The table holds lattice parameter a, band gap and density for 12 crystals of space group P4/mmm that contain iodine. The values come from PBE+D3(BJ) calculations run in CP2K 2026.2.

\begin{tabular}{lrrr}
\hline
crystal & a (Å) & band gap (eV) & density (g/cm³) \\
\hline
CsRbI2 & 6.3647 & 3.521 & 4.30 \\
NaLaBiI & 4.5929 & 0.000 & 5.94 \\
RbGeIBr2 & 5.4705 & 0.229 & 4.18 \\
Na2IBr & 4.3650 & 3.942 & 3.58 \\
Cs2AgSbI6 & 6.0126 & 0.000 & 4.80 \\
K6IBrO2 & 5.2309 & 0.985 & 2.75 \\
NaLuBiI & 4.3502 & 0.000 & 7.36 \\
RbPbIBr2 & 5.8864 & 1.208 & 4.38 \\
RbNaSn2I6 & 6.2587 & 0.294 & 3.74 \\
RbSnIBr2 & 5.7783 & 0.152 & 3.91 \\
Cs6IBrO2 & 5.8712 & 0.190 & 4.25 \\
RbSrIBr2 & 5.9010 & 3.736 & 3.42 \\
\hline
\end{tabular}

Of all entries, CsRbI2 has the largest lattice parameter a, at 6.3647 Å, and NaLuBiI the smallest, at 4.3502 Å. No clear link between lattice parameter a and band gap appears here.